**Calculated values of maximum atomic spin moment, substitution energy and gap between filled and empty levels across antimony-doped crystals that contain sulfur**

The table below lists the calculated maximum atomic spin moment, substitution energy and gap between filled and empty levels of 9 antimony-doped crystals that contain sulfur. All values were obtained with PBEsol in GPAW 26.7.0.

```
crystal     crystal structure                                                              defect  max. spin moment of an atom (μB)  substitution energy (eV)  gap between filled and empty levels (eV)
Pt3Se5S                     –                                   Sb-doped, sheet, cell of 36 atoms                             0.060                      1.09                                     0.000
CsMo3S3                P6_3/m                                          Sb-doped, cell of 28 atoms                             0.178                      3.57                                     0.102
Al6Te2Se3S                  –                                   Sb-doped, sheet, cell of 36 atoms                             0.190                      2.38                                     0.296
ZnGa2S4                   I-4                                          Sb-doped, cell of 35 atoms                             0.206                      3.48                                     0.231
NaS                  P6_3/mmc  Sb-doped, +1% biaxial strain in the (0001) plane, cell of 32 atoms                             0.215                      1.91                                     0.000
Zn3CdSeS3                 R3m                                          Sb-doped, cell of 32 atoms                             0.223                      2.72                                     0.072
Mg4Se3S                    Pm                                          Sb-doped, cell of 32 atoms                             0.245                      3.77                                     0.384
RbLiS                  P4/nmm                                          Sb-doped, cell of 24 atoms                             0.249                      3.45                                     0.000
MnS                      R-3m                                          Sb-doped, cell of 28 atoms                             3.941                      1.72                                     0.000
```

There is a broad tendency for the substitution energy to be higher in crystals whose gap between filled and empty levels is larger. An exception is Sb-doped Al6Te2Se3S: its gap between filled and empty levels is larger than that of Sb-doped CsMo3S3 (0.296 eV against 0.102 eV), yet its substitution energy is lower (2.38 eV against 3.57 eV). The defects are neutral, and their energies refer to atoms exchanged with the pure elements.